### Results for crystals of two elements: degree of spin polarisation near the Fermi level and density of states near the Fermi level

I ran PBE+D2 calculations in Quantum ESPRESSO 7.5 for 7 crystals of two elements, and the table gives their degree of spin polarisation near the Fermi level and density of states near the Fermi level. The crystal structures used here had been relaxed beforehand with PBE. I did not calculate the mean atomic mass. It comes directly from the chemical formula.

| crystal | structure | degree of spin polarisation (%) | mean atomic mass (u) | DOS within 0.2 eV of the Fermi level (states/eV per atom) |
|---|---|---|---|---|
| FeGe | P2_13 | 71.38 | 64 | 0.9 |
| CuRh | Pmma | 6.02 | 83 | 1.4 |
| Fe3Pd5 | Pmm2 | 63.80 | 87 | 0.8 |
| MnSi | zinc blende | 13.48 | 42 | 0.6 |
| MnSi | P2_13 | 51.34 | 42 | 0.6 |
| MnCo7 | Cmm2 | 41.18 | 58 | 1.1 |
| Fe3Ni5 | Pmm2 | 66.18 | 58 | 1.0 |

Across the table, the density of states near the Fermi level and the degree of spin polarisation near the Fermi level vary without a clear pattern between them. In this set, FeGe has the highest degree of spin polarisation near the Fermi level and CuRh the lowest degree of spin polarisation near the Fermi level, with values of 71.38 % and 6.02 %.